# Overview of maximum atomic spin moment and mean nearest-neighbour distance in crystals of space group R3

For 8 crystals of space group R3, the table gives the maximum atomic spin moment and mean nearest-neighbour distance calculated with LDA in CP2K.

```
crystal     max. spin moment of an atom (μB)  mean nearest-neighbour distance (Å)
Cr2AlCuTe6                              3.16                               2.6700
Cr2AlCuSe6                              2.92                               2.4609
Cr2AlCuS6                               2.60                               2.3024
ScFeBi2O6                               4.08                               2.0449
ZrMn2SnO6                               4.61                               2.0331
ScFeBiSbO6                              4.05                               2.0177
ZrMn2PbO6                               4.40                               1.9809
Ni3SO6                                  1.55                               1.7766
```

For this set of crystals, mean nearest-neighbour distance and maximum atomic spin moment vary without any clear connection.